## Sheets that contain sulfur: electron affinity, ionisation energy and effective hole mass

This table lists the electron affinity, ionisation energy and effective hole mass of 12 sheets that contain sulfur. All values were calculated with LDA in GPAW. Before these calculations, all structures had been relaxed with r2SCAN+D3(BJ).

```
crystal          form  electron affinity (eV)  ionisation energy (eV)  hole mass (mₑ)
WSeS         2 layers                   3.628                     4.7           0.741
GaS          2 layers                   3.966                     6.0           3.949
ZnPS3        2 layers                   4.227                     6.2           0.458
MoS2         4 layers                   4.612                     5.6           0.728
InS          2 layers                   4.921                     6.2           3.614
Hf3Se5S  single layer                   5.246                     5.9           0.178
HfS2     single layer                   5.382                     6.5           0.236
Sn2SeS3      2 layers                   5.385                     6.3           0.438
ZrSeS    single layer                   5.386                     6.1           0.201
Hf3SeS5  single layer                   5.390                     6.4           0.216
SnSeS        2 layers                   5.562                     6.3           0.381
Zr2Se3S      3 layers                   5.572                     5.9           0.166
```

The effective hole mass and the electron affinity mostly move in opposite directions: a larger effective hole mass usually comes with a smaller electron affinity. SnSeS and Hf3Se5S are an example where the tendency fails: the effective hole mass of SnSeS is larger (0.381 mₑ against 0.178 mₑ), and still its electron affinity, 5.562 eV, is larger than the 5.246 eV found for Hf3Se5S. The largest electron affinity here is that of Zr2Se3S, 5.572 eV, and the smallest is that of WSeS, 3.628 eV. WSeS and MoS2 have nearly the same effective hole mass (0.741 mₑ and 0.728 mₑ) but clearly different electron affinities: 3.628 eV and 4.612 eV.